10 crystals that contain selenium. Columns: band gaps. Values calculated with TASK, run in VASP. Relaxation was done separately, with HSE06+D3. Note on mean atomic mass: derived from the formula only.

<table>
<tr><th>crystal</th><th>structure</th><th>band gap (eV)</th><th>mean atomic mass (u)</th></tr>
<tr><td>H4SeCN2</td><td>Pmc2_1</td><td>4.0</td><td>15</td></tr>
<tr><td>Se2C</td><td>Pa-3</td><td>3.5</td><td>57</td></tr>
<tr><td>Se2C</td><td>P4_2/mnm</td><td>3.3</td><td>57</td></tr>
<tr><td>Al2Se5</td><td>C2/m</td><td>2.0</td><td>64</td></tr>
<tr><td>Zr3HfSe12</td><td>Cm</td><td>1.0</td><td>87</td></tr>
<tr><td>H6SeC8</td><td>P2_1</td><td>3.0</td><td>12</td></tr>
<tr><td>H3SeC4</td><td>P2_1/c</td><td>3.0</td><td>16</td></tr>
<tr><td>MoSe2</td><td>R3m</td><td>1.3</td><td>85</td></tr>
<tr><td>SnSe2</td><td>CdI2 type</td><td>1.5</td><td>92</td></tr>
<tr><td>Se2C</td><td>Pbcn</td><td>3.1</td><td>57</td></tr>
</table>

The largest band gap belongs to H4SeCN2 (4.0 eV) and the smallest to Zr3HfSe12 (1.0 eV). Where the band gap is larger, the mean atomic mass is mostly lower. Se2C (Pa-3) vs H6SeC8: the band gap of Se2C (Pa-3) is larger (3.5 eV vs 3.0 eV), its mean atomic mass higher (57 u vs 12 u). Contrary to the trend. The 6 crystals that contain carbon average 3.3 eV in band gap. The others average 1.4 eV.